This table lists the mean nearest-neighbour distance, Poisson's ratio and Young's modulus of 9 crystals of four elements. All values were calculated with PET-MAD-S 1.6+D3(BJ) in UPET 0.3.1.

```
crystal	mean nearest-neighbour distance (Å)	Poisson's ratio	Young's modulus (GPa)
ZnCdAsBr (R3m)	2.49	0.42	17.2
ZrHfBr4Cl4 (P2)	2.46	0.24	18.3
Mo4TeSe4S3 (Cm)	2.47	0.22	71.7
Ga4Tl4Se7S (Pm)	2.51	0.26	42.2
GaCd2AgS4 (I-42m)	2.37	0.38	47.0
AlGaIn2Sb4 (Pmm2)	2.70	0.29	59.2
SrCa2SbN (P4/mmm)	2.65	0.18	113.9
Ga3In5Se6S2 (P3m1)	2.54	0.27	44.1
Mo2TeSe2S (R3m)	2.52	0.23	67.3
```

The highest Poisson's ratio belongs to ZnCdAsBr (0.42). The lowest Poisson's ratio belongs to SrCa2SbN (0.18). Crystals with a higher Young's modulus tend to have a lower Poisson's ratio. The tendency does not always hold. For GaCd2AgS4 the Young's modulus is 47.0 GPa, for ZrHfBr4Cl4 it is 18.3 GPa. The Poisson's ratio of GaCd2AgS4 is 0.38, which is higher than the 0.24 of ZrHfBr4Cl4. Also look at AlGaIn2Sb4 and Ga4Tl4Se7S. With 59.2 GPa, AlGaIn2Sb4 has a higher Young's modulus than Ga4Tl4Se7S, which has 42.2 GPa. The Poisson's ratio does not follow. It is 0.29 for AlGaIn2Sb4 and 0.26 for Ga4Tl4Se7S. So the Poisson's ratio of AlGaIn2Sb4 is higher. Some of these crystals exist only on paper. Calculations of this kind cannot show which of them can be made.